**Calculated formation energy, volume per atom and density of crystals that contain silicon**

The following table gives calculated values for the formation energy, volume per atom and density of 12 crystals that contain silicon. The calculations were carried out in SevenNet with SevenNet-0. The mean atomic mass is included for comparison. It is fixed by the formula and is not a computed result.

| crystal | formation energy (eV/atom) | volume per atom (Å³) | mean atomic mass (u) | density (g/cm³) |
|---|---|---|---|---|
| TiSiO4 (F-43m) | -2.96 | 20.9 | 23.32 | 1.85 |
| Si2SnCO8 (P-4m2) | -1.79 | 17.5 | 26.24 | 2.49 |
| SiGeO4 (P321) | -2.23 | 17.2 | 27.45 | 2.64 |
| YScSiGeO7 (P1) | -2.92 | 13.0 | 31.51 | 4.02 |
| SnSiO4 (C222_1) | -2.09 | 17.8 | 35.13 | 3.28 |
| SnSiO4 (P-42_1m) | -2.05 | 10.2 | 35.13 | 5.74 |
| HfSi3CN3 (P4mm) | -0.40 | 9.5 | 39.60 | 6.89 |
| Ti3Co2NiSi2Ge (Pm) | -0.79 | 13.3 | 49.88 | 6.25 |
| HfTiMo2Si8 (P2) | -0.54 | 14.4 | 53.58 | 6.16 |
| La4SiO8 (C2/m) | -3.12 | 16.6 | 54.75 | 5.48 |
| Ni4SiGe (Pmn2_1) | -0.44 | 11.4 | 55.91 | 8.14 |
| PdPtSi (half-Heusler) | -0.72 | 15.7 | 109.86 | 11.58 |

Among these crystals, the volume per atom is largest for TiSiO4 and smallest for HfSi3CN3, with values of 20.9 Å³ and 9.5 Å³ respectively. Broadly speaking, the density decreases as the volume per atom increases in this set, so that a larger volume per atom generally means a lower density. The tendency does not hold for every pair. Compare PdPtSi and SnSiO4 (P-42_1m): PdPtSi has the larger volume per atom (15.7 Å³ against 10.2 Å³), while its density is higher (11.58 g/cm³ against 5.74 g/cm³). At first sight it may seem surprising that PdPtSi is the denser of the two, since it has the larger volume per atom. The explanation lies in the mean atomic mass, which is 109.86 u for PdPtSi and 35.13 u for SnSiO4 (P-42_1m). Because density is mean atomic mass over volume per atom, this difference in mass decides the comparison. Averaged over the 7 crystals that contain oxygen, the volume per atom comes to 16.2 Å³, compared with 12.9 Å³ for the others.